The table lists the minimum direct gaps of 13 crystals that contain oxygen, calculated with PBEsol in Quantum ESPRESSO. The crystal structures had been relaxed beforehand with PBE. Mean atomic masses are given by the formula of each crystal and are not calculated results.

```
crystal	minimum direct gap (eV)	mean atomic mass (u)
Cs6IBrO2 (P4/mmm)	0.333	103.63
Sr2HfO4 (I4/mmm)	3.853	59.68
Ga2PbO4 (Cc)	3.484	58.66
ZrHf2TiO8 (Cm)	2.158	52.01
Zr3HfO8 (P-42m)	4.184	48.35
SrZrO3 (Pnma)	3.681	45.37
InGaZnO4 (R3m)	1.031	44.85
Sr4ScNbO8 (C2/m)	2.379	44.02
Si2GePbO8 (Pm)	0.715	38.67
Ge2N2O (Cmc2_1)	2.682	37.85
LiNbO3 (R3m)	3.695	29.57
MgSnB2O6 (R-3)	3.594	26.06
Si3GeO8 (Cmmm)	3.530	23.74
```

The mean atomic mass does not follow the minimum direct gap in any recognisable way within this table. Although the minimum direct gap of Ga2PbO4 (3.484 eV) is close to that of Si3GeO8 (3.530 eV), their mean atomic masses differ clearly, at 58.66 u and 23.74 u.

Not all of the crystals considered here are known to be obtainable, since calculations of this kind cannot decide the question, and some exist only on paper.